Crystals of space group Pmm2 and their calculated volume per atom, transverse speed of sound, density of states near the Fermi level and electron–phonon coupling constant

Each of the 11 crystals of space group Pmm2 in the table was calculated with PBEsol using the unnamed code, and the columns give their volume per atom, transverse speed of sound, density of states near the Fermi level and electron–phonon coupling constant.

```
crystal	volume per atom (Å³)	transverse speed of sound (km/s)	DOS within 0.2 eV of the Fermi level (states/eV per atom)	electron–phonon coupling λ
AgPtMo2	15.2	2.7	0.58	0.36
TaWMo2As4	16.1	3.2	0.51	0.31
PtRhMo2	14.5	3.5	0.57	0.32
Mo2SiC	12.6	3.5	0.48	0.52
Ta2WMoP4	14.8	3.6	0.38	0.28
TaWMo2P4	14.5	3.8	0.43	0.30
TaWMo2N4	10.1	4.0	0.47	0.92
TaMoN2	10.3	4.1	0.38	0.50
TaNbCN	10.9	4.2	0.53	0.44
Nb3MoN4	10.3	4.8	0.24	0.24
ZrNb3N4	10.7	4.8	0.36	0.38
```

Only one element differs between the members of the series TaWMo2N4 4.0 km/s, TaWMo2P4 3.8 km/s, TaWMo2As4 3.2 km/s, moving down a group, and the transverse speed of sound decreases throughout. There is a general tendency in the table for the volume per atom to be smaller when the transverse speed of sound is higher. ZrNb3N4 and TaWMo2N4 go against this trend. ZrNb3N4 has the higher transverse speed of sound of the two (4.8 km/s against 4.0 km/s), yet its volume per atom, 10.7 Å³, is larger than that of TaWMo2N4, 10.1 Å³. Taking the 3 crystals that contain niobium as one group and the rest as another, the mean transverse speed of sound comes to 4.6 km/s and 3.5 km/s.